## Energy above the bulk and layer spacing of sheets that contain antimony

Calculations with MACE-MPA-0+D3(BJ) in MACE were carried out for 8 sheets that contain antimony, and the resulting energy above the bulk and layer spacing are tabulated below.

```json
[
  {"crystal": "LiSbSe2", "form": "2 layers", "energy above the bulk (J/m²)": 0.647, "layer spacing (Å)": 11.72},
  {"crystal": "BiSb5Te9", "form": "2 layers", "energy above the bulk (J/m²)": 0.499, "layer spacing (Å)": 10.01},
  {"crystal": "Bi2Sb2Te4SeS", "form": "3 layers", "energy above the bulk (J/m²)": 0.445, "layer spacing (Å)": 9.76},
  {"crystal": "Sb2Te2S", "form": "2 layers", "energy above the bulk (J/m²)": 0.526, "layer spacing (Å)": 9.43},
  {"crystal": "BiSb3Se6", "form": "2 layers", "energy above the bulk (J/m²)": 0.357, "layer spacing (Å)": 9.38},
  {"crystal": "SbAsI3Cl3", "form": "2 layers", "energy above the bulk (J/m²)": 0.163, "layer spacing (Å)": 6.32},
  {"crystal": "Sb4Se3S3", "form": "2 layers", "energy above the bulk (J/m²)": 0.549, "layer spacing (Å)": 5.90},
  {"crystal": "Ge3Sb2O9", "form": "2 layers", "energy above the bulk (J/m²)": 0.746, "layer spacing (Å)": 4.85}
]
```

No systematic connection between the energy above the bulk and the layer spacing can be made out from the values listed.